Included here are 10 crystals that contain selenium, each with its minimum optical phonon frequency, maximum zone-centre phonon frequency without LO shift and mean nearest-neighbour distance. The calculations were carried out in SIESTA 5.4.2 at the vdW-DF-cx level.

```
crystal     structure  min. optical phonon at Γ (cm⁻¹)  max. phonon at Γ, no LO shift (cm⁻¹)  mean nearest-neighbour distance (Å)
TiPbSeO2       P4/mmm                          -379.55                                357.18                                2.277
WMoSe4          P-6m2                            33.15                                346.35                                2.554
GaSe              R3m                            57.23                                304.32                                2.480
WSe2         P6_3/mmc                            23.89                                298.95                                2.559
Cd2SeS          P-4m2                            40.10                                255.17                                2.583
As2Se3           C2/m                            57.01                                240.81                                2.578
BaSe3         P-42_1m                            61.35                                224.33                                2.687
ZnCdSe2           R3m                            43.52                                223.27                                2.502
GeSb2Te3Se        R3m                            39.99                                181.02                                2.957
ZrSe2        fluorite                           120.22                                165.35                                2.846
```

Across the set, mean nearest-neighbour distance ranges from 2.277 Å for TiPbSeO2 to 2.957 Å for GeSb2Te3Se. On the whole, maximum zone-centre phonon frequency without LO shift and mean nearest-neighbour distance move in opposite directions: where the maximum zone-centre phonon frequency without LO shift is higher, the mean nearest-neighbour distance tends to be smaller. One counter-example is Cd2SeS, whose maximum zone-centre phonon frequency without LO shift of 255.17 cm⁻¹ is higher than the 223.27 cm⁻¹ of ZnCdSe2. Even so, its mean nearest-neighbour distance is larger, at 2.583 Å compared with 2.502 Å. Phonon frequencies are listed as real numbers, with imaginary frequencies recorded as negative values. Any negative value therefore marks a structure that is not stable in this form.